The band gaps shown for the following 8 crystals that contain arsenic were obtained by calculation, with PBE as the method and PySCF as the code. The mean atomic mass in the table follows from the chemical formula alone.

| crystal | band gap (eV) | mean atomic mass (u) |
|---|---|---|
| Cu2PbAsP (P4mm) | 0.000 | 88.04 |
| AgAs2 (Pnnm) | 0.000 | 85.90 |
| PdAs2 (Pa-3) | 0.000 | 85.42 |
| Al2In2Sb2AsP (Pm) | 0.000 | 79.13 |
| AlGaSbAs (P3m1) | 0.156 | 73.35 |
| Al2In2SbAs2P (C2) | 0.561 | 73.27 |
| Ga4As3P (P-43m) | 0.443 | 66.83 |
| Al4SbAsP2 (Pm) | 0.661 | 45.82 |

Of the crystals listed, 5 contain phosphorus. Their mean band gap is 0.333 eV, compared with 0.052 eV for the others. On the whole, the band gap and the mean atomic mass move in opposite directions: a larger band gap mostly goes with a lower mean atomic mass. The trend does not hold for Al2In2SbAs2P and Ga4As3P. Although Al2In2SbAs2P has a larger band gap (0.561 eV versus 0.443 eV), its mean atomic mass is higher, at 73.27 u compared with 66.83 u.